The following 10 crystals of space group P-6 are listed with their Young's modulus, elastic constant C12 and elastic constant C33, as calculated with SevenNet-l3i5 in the program SevenNet.

| crystal | Young's modulus (GPa) | C12 (GPa) | C33 (GPa) |
|---|---|---|---|
| Ta2NbN3 | 328 | 226.61 | 549.66 |
| Ni2Pd2SiGe | 112 | 147.61 | 205.68 |
| ZnPd6BBi | 42 | 140.74 | 162.08 |
| Mn3Ni3GeP2 | 161 | 128.26 | 236.20 |
| Mn3Ni3AsP2 | 154 | 128.23 | 220.39 |
| Zr3Co3SiGe2 | 154 | 113.22 | 231.17 |
| Ta3Al3N8 | 95 | 111.98 | 244.49 |
| Ti3Co3SiGe2 | 151 | 111.04 | 231.35 |
| Mn3Ni3BiP2 | 60 | 100.80 | 151.08 |
| Ba2CuSe3 | 7 | 31.42 | 46.68 |

The Young's modulus generally follows the elastic constant C33. A higher elastic constant C33 usually comes with a higher Young's modulus, though not in every case. One counterexample is Ta3Al3N8, whose elastic constant C33 of 244.49 GPa is higher than that of Mn3Ni3AsP2 (220.39 GPa), although its Young's modulus, 95 GPa, is lower than the 154 GPa of Mn3Ni3AsP2. The Young's modulus ranges from 7 GPa for Ba2CuSe3 to 328 GPa for Ta2NbN3. Calculations of this kind do not show whether all of these crystals can be made, and some of them exist only on paper.